The density of states near the Fermi level and degree of spin polarisation near the Fermi level in the following table were computed in VASP 6.6.1 with LDA, for 9 crystals that contain titanium. The relaxation of the structures was done separately, with r2SCAN, before these calculations. Unlike the other columns, the mean atomic mass was not calculated but taken from the formula.

```
crystal	structure	DOS within 0.2 eV of the Fermi level (states/eV per atom)	mean atomic mass (u)	degree of spin polarisation (%)
Ti2MnCoSb2	R3m	0.9	76	71
Ti3Cu4	I4/mmm	0.6	57	1
Ti2FeCoSb2	R3m	1.1	76	44
TiV2RuO6	R3	0.6	35	74
Ti3VN4	Pm-3m	0.6	31	10
TiAlCu	Imma	1.0	46	14
Ti3CrCN3	Cm	0.3	31	46
SrTiBi2O6	P4/mmm	0.8	65	82
SrTiRu2O6	P4/mmm	0.9	43	6
```

In this table, the mean atomic mass and the degree of spin polarisation near the Fermi level are not related in any clear way. The degree of spin polarisation near the Fermi level ranges from 1 % for Ti3Cu4 to 82 % for SrTiBi2O6.

Whether every one of these crystals can be made is not something these calculations can tell us, and a few exist only on paper.